### Bulk modulus and lattice parameter b for a set of crystals of space group P1 that contain carbon

Calculations with PET-OMAD-S in UPET provide the bulk modulus and lattice parameter b of the 9 crystals of space group P1 that contain carbon shown in the table below.

\begin{tabular}{lrr}
\hline
crystal & bulk modulus (GPa) & b (Å) \\
\hline
TiTaNbCN2 & 251.09 & 5.22 \\
SiGeSnPb2C3 & 95.91 & 5.28 \\
B3PC6N2 & 322.67 & 4.59 \\
B3P2C6N & 283.49 & 4.79 \\
HfTa2Nb2C5 & 277.65 & 5.48 \\
Si4SnC & 98.51 & 6.40 \\
Zn4PC4N7 & 65.75 & 6.67 \\
Ta2NbW3C5 & 318.81 & 5.33 \\
Si8Ge2SnC & 87.91 & 6.55 \\
\hline
\end{tabular}

The bulk modulus and the lattice parameter b move in opposite directions in most cases, though not in every pair of crystals. HfTa2Nb2C5 departs from this tendency. Its bulk modulus is higher than that of SiGeSnPb2C3 (277.65 GPa against 95.91 GPa), yet its lattice parameter b is larger (5.48 Å against 5.28 Å).

Of the crystals in the table, 3 contain silicon. Their mean lattice parameter b is 6.08 Å, while that of the remaining crystals is 5.35 Å. The lattice parameter b ranges from 4.59 Å for B3PC6N2 to 6.67 Å for Zn4PC4N7.